The Debye temperature, longitudinal speed of sound and refractive index of crystals of three elements

The table below lists the Debye temperature, longitudinal speed of sound and refractive index of 7 crystals of three elements, all calculated with r2SCAN in the unnamed code.

```
crystal          elastic Debye temperature (K)  longitudinal speed of sound (km/s)  long-wavelength refractive index
ScInN2 (Cm)                              413.6                                 6.3                             2.494
CsRb3F4 (Pm-3m)                          205.3                                 3.3                             1.450
Ga2AsP (Pmn2_1)                          392.8                                 5.6                             3.218
ThRb2F6 (P-62m)                          248.0                                 3.7                             1.513
Sr4Te3S (Pm-3m)                          234.9                                 4.0                             2.252
AlAgS2 (P3m1)                            348.8                                 5.4                             2.610
ThCs2F6 (P-62m)                          219.8                                 3.5                             1.554
```

Crystals with a higher longitudinal speed of sound tend to have a higher Debye temperature as well, though the rule is not without exceptions. The tendency does not hold for Sr4Te3S and ThRb2F6. Here the crystal with the higher longitudinal speed of sound, Sr4Te3S (4.0 km/s against 3.7 km/s), has the lower Debye temperature: 234.9 K against 248.0 K.